A survey of films that contain zirconium: computed mean nearest-neighbour distance and surface energy

The table below collects the mean nearest-neighbour distance and surface energy of 12 films that contain zirconium, all of which were calculated at the PBE level with VASP 6.6.1.

| crystal | crystal structure | film | mean nearest-neighbour distance (Å) | surface energy (J/m²) |
|---|---|---|---|---|
| ZrTi2N3(010) | Immm | 8.8 Å | 2.096 | 1.26 |
| ZrN(001) | rock salt | 6.9 Å | 2.233 | 1.37 |
| MgZrO3(11-20) | R3c | 10.7 Å | 2.017 | 1.42 |
| Zr5CN4(110) | I4/mmm | 4.6 Å | 2.219 | 1.48 |
| ZrNi(010) | Cmcm | 20.0 Å | 2.647 | 1.57 |
| ZrTa4C5(010) | Immm | 4.5 Å | 2.170 | 1.69 |
| Zr2Au(100) | I4/mmm | 5.0 Å | 2.898 | 1.70 |
| ZrCoSb(110) | half-Heusler | 6.5 Å | 2.551 | 1.70 |
| ZrPtSi(110) | half-Heusler | 8.7 Å | 2.551 | 1.95 |
| ZrTa2Si6(001) | C222 | 6.7 Å | 2.595 | 2.34 |
| ZrTiN2(100) | Pmmn | 4.6 Å | 2.021 | 2.34 |
| ZrHf5N6(100) | C2/m | 4.8 Å | 2.168 | 2.85 |

Knowing the mean nearest-neighbour distance of a crystal in this set says little about its surface energy, since the two vary without any evident pattern. Of the crystals in the table, ZrHf5N6(100) has the highest surface energy, at 2.85 J/m², while ZrTi2N3(010) has the lowest, at 1.26 J/m².